Table of densities of states near the Fermi level for crystals of three elements

For 11 crystals of three elements, the table gives the densities of states near the Fermi level as we calculate them with WC, using SIESTA 5.4.2. Before these calculations, LDA relaxes all crystal structures. The column of mean atomic masses needs no calculation, since the formula fixes it.

```
crystal    structure  DOS within 0.2 eV of the Fermi level (states/eV per atom)  mean atomic mass (u)
BeGeAs2          R3m                                                       0.04                    58
BaPbH4         P-6m2                                                       0.05                    58
CaPbH4         P-6m2                                                       0.06                    42
CaBe2Ge2      P4/nmm                                                       0.16                    41
Co2NiSi6        Immm                                                       0.21                    38
SnPbSb2        P-6m2                                                       0.24                   142
CuAuSn2         Pnnm                                                       0.31                   124
Zr2Ti3N5        R-3m                                                       0.38                    40
Zr2Mo3N5        R-3m                                                       0.51                    54
Fe5Co3Pd2     P4/mmm                                                       0.66                    67
Mn2Fe5Co3     P4/mmm                                                       1.00                    57
```

The density of states near the Fermi level does not follow the mean atomic mass in any clear way in this set. The density of states near the Fermi level is highest for Mn2Fe5Co3, at 1.00 states/eV per atom, and lowest for BeGeAs2, at 0.04 states/eV per atom. Among the crystals that contain cobalt, 3 in all, the mean density of states near the Fermi level is 0.62 states/eV per atom. For the rest it is 0.22 states/eV per atom.